Calculated values of the volume per atom, band gap and density are reported here for 18 crystals that contain sulfur. All calculations were carried out in Quantum ESPRESSO at the PBE level.

\begin{tabular}{lrrrr}
\hline
crystal & structure & volume per atom (Å³) & band gap (eV) & density (g/cm³) \\
\hline
WSO6 & P4mm & 12.77 & 1.4 & 5.1 \\
CdHg5S6 & Pm & 26.84 & 0.0 & 6.7 \\
BaS2 & C2/c & 30.12 & 1.6 & 3.7 \\
TlReS4 & I4\_1/amd & 31.51 & 0.8 & 4.6 \\
Be4Se3S & P-43m & 16.60 & 2.6 & 3.8 \\
InS & NiAs type & 23.12 & 0.0 & 5.3 \\
ZrTiCS & R3m & 14.23 & 0.0 & 5.3 \\
ZrPbS3 & Pnma & 25.07 & 1.3 & 5.2 \\
Cd2Pb3Se2S3 & R3m & 25.50 & 0.6 & 7.2 \\
LaCuSO & P4/nmm & 17.08 & 1.7 & 6.1 \\
Hg3TeSeS & Imm2 & 31.43 & 0.0 & 7.4 \\
Pb2BiPS6 & C2/m & 23.69 & 0.0 & 5.9 \\
MgCd3S4 & Pm-3m & 20.22 & 0.2 & 5.0 \\
Cd6TeSe2S3 & P4/mmm & 23.24 & 0.0 & 6.3 \\
KSbS2 & C2/c & 30.84 & 1.6 & 3.0 \\
MgS & zinc blende & 23.11 & 3.4 & 2.0 \\
RbLiSO & P3m1 & 23.46 & 0.9 & 2.5 \\
Sn4Te2SeS & Pmm2 & 29.88 & 0.0 & 5.8 \\
\hline
\end{tabular}

Crystals with a larger band gap tend to have a lower density. Against the trend, a larger band gap is found for LaCuSO than for MgCd3S4 (1.7 eV and 0.2 eV), whereas the density of LaCuSO is higher: 6.1 g/cm³, compared with 5.0 g/cm³. The 3 crystals that contain tellurium have a mean band gap of 0.0 eV. For the others, the mean is 1.1 eV.

With PBE, band gaps are usually obtained that are smaller than the measured values. With PBE, volumes are usually slightly overestimated compared with measurement, and densities are therefore slightly too low.